This table holds band gap and formation energy of 10 crystals of space group Immm that contain oxygen, all worked out by calculation in GPAW with r2SCAN.

```
crystal,band gap (eV),formation energy (eV/atom)
TiNb3O8,0.0,-2.91
Sr2CuSO2,0.0,-1.84
Sr2CuS2O,0.0,-1.82
HfNb3O8,0.0,-2.97
PdPb2O3,0.0,-0.85
RuGe3O8,0.8,-1.64
ZrGe2O6,1.2,-1.87
ZrHfSi2O8,2.2,-3.08
Lu2TaNbO8,2.8,-3.36
ZrHf2O6,4.1,-3.72
```

- Broadly, as the band gap rises here, the formation energy falls.
- RuGe3O8 goes against this. Its band gap is larger than that of TiNb3O8 (0.8 eV against 0.0 eV), yet its formation energy is higher (-1.64 eV/atom against -2.91 eV/atom).
- ZrGe2O6 and HfNb3O8 give one more counter-example. With the larger band gap of the two, 1.2 eV against 0.0 eV, ZrGe2O6 still has the higher formation energy: -1.87 eV/atom against -2.97 eV/atom.
- Taking the 3 crystals that contain zirconium, the band gap averages 2.5 eV, against 0.5 eV for the remainder.